Computed defect formation energy, maximum shift of a host atom and outward shift of the neighbours for point defects in crystals that contain aluminium

The table below lists the defect formation energy, maximum shift of a host atom and outward shift of the neighbours of 10 point defects in crystals that contain aluminium, all calculated with PBEsol in GPAW.

```
crystal,crystal structure,defect,defect formation energy (eV),max. shift of a host atom (Å),mean outward shift of neighbours (Å)
AlIr,CsCl type,"Ir vacancy, cell of 31 atoms",-0.576,0.12,-0.12
Al3GaBiSb3,Pmm2,"Sb-on-Bi antisite, cell of 32 atoms",-0.461,0.06,-0.06
AlF3,R-3c,"F vacancy, cell of 31 atoms",6.780,0.07,-0.03
Al4CuPt,I422,"Cu vacancy, cell of 23 atoms",1.070,0.09,-0.03
Al2Pt,antifluorite,"Pt vacancy, cell of 23 atoms",3.696,0.02,0.02
Al4Cu,I4/mmm,"Al-on-Cu antisite, cell of 25 atoms",0.364,0.09,0.04
Al4AsP3,P-43m,"As-on-P antisite, cell of 32 atoms",0.309,0.06,0.06
AlGa5As6,R3,"As-on-Ga antisite (site 1 of 3), cell of 24 atoms",1.926,0.13,0.12
Ti2AlN,P6_3/mmc,"Al-on-N antisite, cell of 32 atoms",8.890,0.23,0.22
InAlN2,P3m1,"Al vacancy (site 1 of 3), cell of 35 atoms",8.014,0.48,0.42
```

Of all the crystals in the table, the Al vacancy in InAlN2 shows the largest outward shift of the neighbours (0.42 Å) and the Ir vacancy in AlIr the smallest (−0.12 Å). The defect formation energy and the outward shift of the neighbours tend to rise together: where the defect formation energy is higher, the outward shift of the neighbours is mostly larger too. The F vacancy in AlF3 and the As-on-P antisite in Al4AsP3 go against this: the F vacancy in AlF3 has the higher defect formation energy of the two (6.780 eV against 0.309 eV), yet its outward shift of the neighbours is smaller (−0.03 Å against 0.06 Å). The energies listed are for neutral defects, where atoms are exchanged with the pure elements.